# Minimum optical phonon frequency, maximum zone-centre phonon frequency without LO shift and effective hole mass in crystals of four elements

For this comparison I took 8 crystals of four elements and calculated their minimum optical phonon frequency, maximum zone-centre phonon frequency without LO shift and effective hole mass with PBE, using CP2K 2026.2.

```
crystal      structure  min. optical phonon at Γ (cm⁻¹)  max. phonon at Γ, no LO shift (cm⁻¹)  hole mass (mₑ)
Cs2Ge2I3Br3       Pmmm                           -139.3                                 120.8           0.071
Al2Ga2Sb3P       P-4m2                           -158.9                                 340.2           0.103
Cd4Te2SeS         Pmm2                            -41.4                                 176.4           0.128
Al2GaSbAs2       I-4m2                             72.4                                 358.9           0.131
GaInHgTe4          I-4                             42.3                                 197.8           0.178
Sc2InBN4          P3m1                           -338.1                                1189.2           0.566
YGa2InN4         P-42m                             75.5                                 625.6           1.641
TiSi2SnO8         Immm                            122.1                                 811.6           1.844
```

The largest effective hole mass in the table belongs to TiSi2SnO8, at 1.844 mₑ, and the smallest to Cs2Ge2I3Br3, at 0.071 mₑ. I see a general tendency for the maximum zone-centre phonon frequency without LO shift to be higher when the effective hole mass is larger. It is a tendency, not a law. The rule does not hold for Cd4Te2SeS compared with Al2Ga2Sb3P. Its effective hole mass is larger (0.128 mₑ versus 0.103 mₑ), but its maximum zone-centre phonon frequency without LO shift is lower (176.4 cm⁻¹ versus 340.2 cm⁻¹).

Any minus sign in the phonon column should be read as an imaginary frequency, and I take it as a sign that the structure is unstable in this form.